**Maximum atomic spin moment and band gap across crystals of three elements**

Calculations with PBE in GPAW supplied the maximum atomic spin moment and band gap shown for the 9 crystals of three elements in this table. Before these calculations, each structure was relaxed with r2SCAN. The column of mean atomic masses is derived from the formulas and is independent of the calculations.

```
crystal   structure  max. spin moment of an atom (μB)  mean atomic mass (u)  band gap (eV)
MnCd3Te4       Pmm2                              4.09                 112.8           0.91
HfNiO3          R3c                              1.48                  57.0           1.40
TaFeO4         Cmcm                              3.92                  50.1           0.00
Li6VBr8       Fm-3m                              2.55                  48.8           1.43
CrCuS2          R3m                              2.71                  44.9           0.36
TiNiO3          R3c                              1.46                  30.9           1.18
VFeO4          Cmcm                              3.87                  28.5           0.00
Li6VCl8       Fm-3m                              2.53                  25.1           1.63
MnAl2O4      spinel                              4.25                  24.7           2.39
```

Within this table there is no discernible connection between the band gap and the maximum atomic spin moment.